## Computed values of net spin moments per atom for crystals that contain titanium

Calculated values of the net spin moments per atom are given below for 9 crystals that contain titanium. They were obtained with r2SCAN+rVV10, using VASP 6.6.1. Relaxation of the crystal structures had been carried out with PBEsol before the present calculations were made. The mean atomic mass given in the table is not a result of the calculations but follows directly from the formula.

```
crystal           mean atomic mass (u)  net moment per atom (μB)
NaTiO2 (R-3m)                     25.7                     0.158
TiCrN2 (P4/mmm)                   32.0                     0.630
TiNbO4 (P-4m2)                    34.1                     0.166
MgTi (P4/mmm)                     36.1                     0.591
TiNb2O6 (P-3m1)                   36.6                     0.066
BaTi3O6 (P4/mmm)                  37.7                     0.190
HfTiCrN3 (P3m1)                   53.4                     0.000
TiAlBi2O6 (Amm2)                  58.9                     0.074
Hf2TiWO8 (Pmmm)                   59.7                     0.000
```

The mean net spin moment per atom is 0.109 μB among the 6 crystals that contain oxygen and 0.407 μB among the remaining ones. The mean atomic mass tends to be lower where the net spin moment per atom is larger. An exception is provided by MgTi and NaTiO2. The net spin moment per atom is larger for MgTi, at 0.591 μB compared with 0.158 μB, yet the mean atomic mass of MgTi is higher, at 36.1 u compared with 25.7 u.